### Computed minimum direct gaps in crystals of three elements

Calculations with SCAN in GPAW 26.7.0 give the minimum direct gaps of the 15 crystals of three elements listed here. The crystal structures had been relaxed with r2SCAN+D3(BJ) before these calculations. Unlike the other columns, the mean atomic mass is not calculated but taken from the formula of each crystal.

| crystal | structure | mean atomic mass (u) | minimum direct gap (eV) |
|---|---|---|---|
| Ga2TeSe | P6_3mc | 87 | 0.82 |
| Zr3Se4S2 | P-3m1 | 73 | 1.01 |
| GaInS2 | P3m1 | 62 | 1.37 |
| ScInTe3 | P3m1 | 109 | 0.76 |
| Ge2CO2 | I-4m2 | 38 | 1.90 |
| Sn3Se4S2 | P-3m1 | 82 | 1.20 |
| Ga4Se3S | Cm | 68 | 1.52 |
| MgH2O2 | P-3m1 | 12 | 5.37 |
| GaInS2 | R3m | 62 | 1.37 |
| Al2SeS | Cm | 41 | 2.70 |
| GaInS2 | P6_3mc | 62 | 1.39 |
| ScInSe3 | P3m1 | 79 | 1.51 |
| SnPbI6 | R3 | 136 | 1.01 |
| BSbN2 | R3 | 40 | 3.00 |
| WTeS | R3m | 114 | 1.58 |

Of the crystals in the table, MgH2O2 has the largest minimum direct gap at 5.37 eV, and ScInTe3 has the smallest, at 0.76 eV. The mean atomic mass and the minimum direct gap broadly move in opposite directions: where the mean atomic mass is higher, the minimum direct gap is mostly smaller. The trend does not hold everywhere. Compared with Zr3Se4S2, WTeS has a higher mean atomic mass (114 u against 73 u), but its minimum direct gap is larger (1.58 eV against 1.01 eV).